# Minimum direct gaps of crystals of space group Cm: calculated values

We calculated the minimum direct gaps of 19 crystals of space group Cm with PBEsol, running Quantum ESPRESSO 7.5, and the values are set out in the table below. Unlike the other columns, the mean atomic mass was not calculated but taken from the chemical formula.

\begin{tabular}{lrr}
\hline
crystal & mean atomic mass (u) & minimum direct gap (eV) \\
\hline
AlGaInSb3 & 96 & 0.288 \\
AlGa3InAs4P & 68 & 0.506 \\
Ga3InAs2P2 & 67 & 0.662 \\
Al3Ga2As3P2 & 51 & 1.657 \\
Ta2NbVO10 & 48 & 1.227 \\
Y3AlGaN5 & 43 & 1.353 \\
Y3Al3In2N8 & 43 & 1.300 \\
YSc2InO6 & 39 & 3.329 \\
Al7As3P4 & 38 & 1.603 \\
Mg2GeSnO4 & 38 & 2.170 \\
LaSc5GaN7 & 38 & 0.802 \\
Ga4N3F3 & 38 & 0.845 \\
Al3Ga2P5 & 38 & 1.931 \\
ScAl3Ga2N6 & 29 & 3.132 \\
Mg4CdO5 & 29 & 1.906 \\
ScAl2GaO6 & 26 & 3.787 \\
Li4VInO6 & 24 & 2.625 \\
Li3AuH4O4 & 24 & 2.822 \\
Al2B3PN4 & 17 & 1.717 \\
\hline
\end{tabular}

In most cases, a crystal with a higher mean atomic mass than another had a smaller minimum direct gap. One exception was YSc2InO6: its mean atomic mass was higher than that of Al2B3PN4 (39 u against 17 u), yet its minimum direct gap, 3.329 eV, was larger than the 1.717 eV of Al2B3PN4. The largest minimum direct gap in the table was that of ScAl2GaO6, 3.787 eV, and the smallest was that of AlGaInSb3, 0.288 eV. For the 4 crystals that contain scandium, the mean minimum direct gap was 2.763 eV. For the rest of the table it was 1.507 eV.